The table below lists the Poisson's ratio, mean nearest-neighbour distance and bulk modulus of 7 crystals of three elements, all calculated with MACE-MPA-0 in MACE 0.3.16.

| crystal | structure | Poisson's ratio | mean nearest-neighbour distance (Å) | bulk modulus (GPa) |
|---|---|---|---|---|
| ZnCdO2 | P4/mmm | 0.34 | 2.2876 | 146.2 |
| MoSnSe4 | Imma | 0.29 | 2.6082 | 25.9 |
| MgGa6Ir6 | P6/mmm | 0.42 | 2.5825 | 171.7 |
| AgIrW2 | Pmm2 | 0.36 | 2.7529 | 275.6 |
| VNiPt | P4/mmm | 0.43 | 2.4181 | 147.9 |
| ZrGeO4 | Pmc2_1 | 0.30 | 1.9497 | 111.8 |
| RbVF3 | cubic perovskite | 0.25 | 2.3115 | 66.3 |

- A higher Poisson's ratio mostly comes with a higher bulk modulus in this table, though not in every case.
- Exceptions exist. For VNiPt, the Poisson's ratio is 0.43 and the bulk modulus 147.9 GPa, for AgIrW2 they are 0.36 and 275.6 GPa, so the Poisson's ratio of VNiPt is higher while its bulk modulus is lower.
- For Poisson's ratio, the extremes are VNiPt (0.43), with the highest value, and RbVF3 (0.25), with the lowest value.